**Computed values of minimum direct gap and electron affinity for films with (100) faces**

Calculations with PBEsol in VASP 6.6.1 were carried out for 9 films with (100) faces. The table gives the resulting minimum direct gap and electron affinity. Structural relaxation was carried out separately, with PBE, before the present calculations.

| crystal | crystal structure | film | minimum direct gap (eV) | electron affinity (eV) |
|---|---|---|---|---|
| ZrO2(100) | Pca2_1 | 5.3 Å | 3.75 | 3.58 |
| Mg2Ti3O8(100) | C2/m | 9.7 Å | 3.06 | 3.11 |
| LiSiNO(100) | Pca2_1 | 7.9 Å | 3.51 | 2.56 |
| Ta2O5(100) | Cmmm | 9.7 Å | 2.28 | 3.99 |
| Al2O3(100) | C2/m | 5.8 Å | 4.12 | 2.96 |
| BaSn2PbO6(100) | I-42m | 11.7 Å | 1.03 | 5.01 |
| ZrTiO4(100) | Pmn2_1 | 7.9 Å | 3.73 | 3.65 |
| Lu2Si3N4O3(100) | P-42_1m | 11.4 Å | 1.41 | 3.38 |
| Al3AsP2(100) | I-4m2 | 9.9 Å | 1.09 | 4.70 |

Al2O3(100) shows the largest minimum direct gap, 4.12 eV, whereas BaSn2PbO6(100) shows the smallest, 1.03 eV. On the whole, the electron affinity is smaller where the minimum direct gap is larger, though the tendency is not strict. The tendency does not hold for ZrO2(100) and Mg2Ti3O8(100). Although the minimum direct gap of ZrO2(100) is larger (3.75 eV, compared with 3.06 eV), its electron affinity of 3.58 eV is larger than the 3.11 eV of Mg2Ti3O8(100).